### Lattice parameter a and density of crystals of space group P-6m2 that contain tellurium

The lattice parameter a and density shown below were not measured but calculated, with vdW-DF-C09 in SIESTA 5.4.2, for 8 crystals of space group P-6m2 that contain tellurium.

```json
[
  {"crystal": "CdGeTeSe", "a (Å)": 4.6808, "density (g/cm³)": 4.773},
  {"crystal": "AlInTe2", "a (Å)": 4.2022, "density (g/cm³)": 4.970},
  {"crystal": "CdSnTeSe", "a (Å)": 4.9412, "density (g/cm³)": 5.106},
  {"crystal": "CdPbTeSe", "a (Å)": 4.9845, "density (g/cm³)": 5.825},
  {"crystal": "TiWTe2Se2", "a (Å)": 3.4293, "density (g/cm³)": 7.813},
  {"crystal": "WMoTe2Se2", "a (Å)": 3.4039, "density (g/cm³)": 8.550},
  {"crystal": "TaNbW2Te8", "a (Å)": 3.5920, "density (g/cm³)": 9.024},
  {"crystal": "HfWTe2Se2", "a (Å)": 3.4210, "density (g/cm³)": 9.145}
]
```

Reading down the column, we find that the lattice parameter a is largest for CdPbTeSe, at 4.9845 Å, and smallest for WMoTe2Se2, at 3.4039 Å. The lattice parameter a and the density generally move in opposite directions here: where the lattice parameter a is larger, the density is usually lower.

The comparison of CdPbTeSe with CdGeTeSe goes against the trend. Although CdPbTeSe has the larger lattice parameter a of the two, 4.9845 Å rather than 4.6808 Å, its density is higher: 5.825 g/cm³ against 4.773 g/cm³. Averaged over the 3 crystals that contain cadmium, the lattice parameter a is 4.8688 Å. For all the other crystals, the average is 3.6097 Å.